Calculated formation energy, elastic constant C12, maximum zone-centre phonon frequency without LO shift and volume per atom of crystals of space group R3m

For 9 crystals of space group R3m, the formation energy, elastic constant C12, maximum zone-centre phonon frequency without LO shift and volume per atom were calculated with PET-OMat-S, using UPET 0.3.1, and the results are collected in the following table.

<table>
<tr><th>crystal</th><th>formation energy (eV/atom)</th><th>C12 (GPa)</th><th>max. phonon at Γ, no LO shift (cm⁻¹)</th><th>volume per atom (Å³)</th></tr>
<tr><td>BSbP2</td><td>0.21</td><td>23.64</td><td>619.82</td><td>19.65</td></tr>
<tr><td>Si7Ge2Sn</td><td>0.08</td><td>38.21</td><td>462.70</td><td>22.38</td></tr>
<tr><td>Si4Ge5Sn</td><td>0.06</td><td>33.18</td><td>390.90</td><td>23.38</td></tr>
<tr><td>NiCu2Ag3Sn2</td><td>0.04</td><td>133.92</td><td>177.83</td><td>16.74</td></tr>
<tr><td>TiAl2Co</td><td>-0.14</td><td>93.69</td><td>317.57</td><td>14.67</td></tr>
<tr><td>Al5NiPt</td><td>-0.33</td><td>80.22</td><td>338.86</td><td>14.95</td></tr>
<tr><td>CdZnS2</td><td>-0.70</td><td>40.31</td><td>309.29</td><td>23.10</td></tr>
<tr><td>ScZnAsSe</td><td>-0.78</td><td>38.35</td><td>259.95</td><td>26.39</td></tr>
<tr><td>LiAlS2</td><td>-1.16</td><td>34.41</td><td>556.76</td><td>20.12</td></tr>
</table>

On the whole, a higher maximum zone-centre phonon frequency without LO shift is accompanied by a lower elastic constant C12, though some exceptions occur. An exception to this is found in TiAl2Co and ScZnAsSe. The maximum zone-centre phonon frequency without LO shift of TiAl2Co is higher (317.57 cm⁻¹ against 259.95 cm⁻¹), yet its elastic constant C12 is higher, at 93.69 GPa compared with 38.35 GPa. At one end of the range lies NiCu2Ag3Sn2, whose elastic constant C12 of 133.92 GPa is the highest in the table. At the other end lies BSbP2, with 23.64 GPa.